### Crystals that contain titanium: bulk modulus, transverse speed of sound, shear modulus and volume per atom

Below are 14 crystals that contain titanium, each with its bulk modulus, transverse speed of sound, shear modulus and volume per atom as calculated with PET-OMat-S in UPET 0.3.1.

```
crystal,bulk modulus (GPa),transverse speed of sound (km/s),shear modulus (GPa),volume per atom (Å³)
TiTaV2C4 (C2/m),278,4.71,176.7,9.9
Zr3Ti2N5 (Immm),245,4.56,135.9,11.2
Ti2MnIr (P4/mmm),204,3.11,98.0,14.1
TiNb2Al9 (C2/m),119,4.62,88.2,16.0
ZrTiSi3Ge (C2),121,4.11,87.2,16.0
ZrTi2V2N5 (Cm),246,3.68,81.5,9.9
Ti2Ta2Al5Ni (P4mm),133,3.21,71.5,15.6
Ti5Co11 (P4mm),166,2.95,67.1,11.9
Ti2FeCo (Heusler),164,3.12,65.0,13.1
Hf5TiTe6 (P-62m),102,2.51,64.0,23.3
TiNbSi2 (Pmmm),148,3.46,63.8,15.4
TiVO3 (cubic perovskite),186,3.63,56.1,11.5
Ti2Al9Ni2Cu2 (P3m1),104,3.63,54.2,15.7
TiCo2Mo (Heusler),174,2.20,38.9,13.5
```

Crystals with a higher bulk modulus mostly have a smaller volume per atom. Compare Ti2MnIr and Ti5Co11. The bulk modulus of Ti2MnIr is higher, 204 GPa against 166 GPa, but its volume per atom is larger: 14.1 Å³ against 11.9 Å³. Hf5TiTe6 and Ti2Al9Ni2Cu2 have nearly the same bulk modulus, 102 GPa and 104 GPa, but clearly different volumes per atom: 23.3 Å³ against 15.7 Å³. Mean volume per atom: 10.4 Å³ for the 3 crystals that contain vanadium, 15.1 Å³ for all others. Calculations of this kind do not show whether all of these crystals can be made, and some of them exist only on paper.